The table gives the Drude plasma energy and density calculated for 11 crystals of two elements. The calculations were performed with VASP 6.6.1 at the PBEsol level.

```
crystal           Drude plasma energy (eV)  density (g/cm³)
TaW (P2_1/m)                          7.54            18.32
WMo2 (P4/mmm)                         7.94            13.44
In2Au (P4/mmm)                        6.92            10.45
Ag2H (CdI2 type)                      6.45             9.97
ReP2 (P6_3/mmc)                       5.71             8.92
In2Tl (P6/mmm)                        8.05             8.88
FeNi (I4_1/amd)                       5.86             8.79
HfCl2 (fluorite)                      3.07             7.21
AlCo (R-3m)                           5.66             5.97
Be5Cd (R32)                           4.92             4.25
TiH2 (I4/mmm)                         3.18             3.97
```

The highest Drude plasma energy in the table is found for In2Tl (8.05 eV), and the lowest for HfCl2 (3.07 eV). Crystals with a higher density tend to have a higher Drude plasma energy as well. This tendency does not hold for In2Au and In2Tl. Although In2Au has the higher density of the two (10.45 g/cm³ against 8.88 g/cm³), its Drude plasma energy, 6.92 eV, is lower than that of In2Tl, 8.05 eV. Likewise, HfCl2 has a higher density than Be5Cd (7.21 g/cm³ and 4.25 g/cm³, respectively), yet the Drude plasma energy of HfCl2 is lower (3.07 eV compared with 4.92 eV). A similar density does not imply a similar Drude plasma energy, as shown by ReP2 (8.92 g/cm³, 5.71 eV) and In2Tl (8.88 g/cm³, 8.05 eV).